Computed band gap, effective electron mass and formation energy across crystals of space group I-4m2 that contain oxygen

Using ABINIT with PBEsol, we calculated the band gap, effective electron mass and formation energy of 10 crystals of space group I-4m2 that contain oxygen. The results are tabulated here. The mean atomic mass is not a calculated result but follows from the formula.

| crystal | band gap (eV) | mean atomic mass (u) | electron mass (mₑ) | formation energy (eV/atom) |
|---|---|---|---|---|
| Y2VPO8 | 3.10 | 32.31 | 1.741 | -3.117 |
| HfSiGeSnO8 | 2.25 | 43.83 | 0.336 | -2.419 |
| HfGeO4 | 3.04 | 52.52 | 0.514 | -2.571 |
| HfGe2SnO8 | 2.35 | 47.54 | 0.300 | -2.124 |
| ScNbGe2O8 | 3.18 | 34.26 | 1.585 | -2.367 |
| NaLu2AgO4 | 0.35 | 68.10 | 0.308 | -2.496 |
| LuNbSi2O8 | 2.87 | 37.67 | 2.053 | -2.986 |
| ScNbSiGeO8 | 3.14 | 30.55 | 2.176 | -2.669 |
| HfSi2GeO8 | 1.63 | 36.27 | 0.388 | -2.574 |
| Lu2AsPO8 | 4.19 | 48.65 | 0.573 | -2.738 |

Crystals with a higher formation energy tend to have a smaller effective electron mass. Compared with HfSi2GeO8, ScNbGe2O8 has a higher formation energy (-2.367 eV/atom versus -2.574 eV/atom) and yet a larger effective electron mass (1.585 mₑ versus 0.388 mₑ). A mean effective electron mass of 1.938 mₑ is found for the 3 crystals that contain niobium. The remaining crystals average 0.594 mₑ. Effective electron masses range from 0.300 mₑ for HfGe2SnO8 to 2.176 mₑ for ScNbSiGeO8.

Compared with measurements, PBEsol usually gives band gaps that are too small. Whether each of these crystals can be synthesised is not settled by such calculations. Some of them exist only on paper.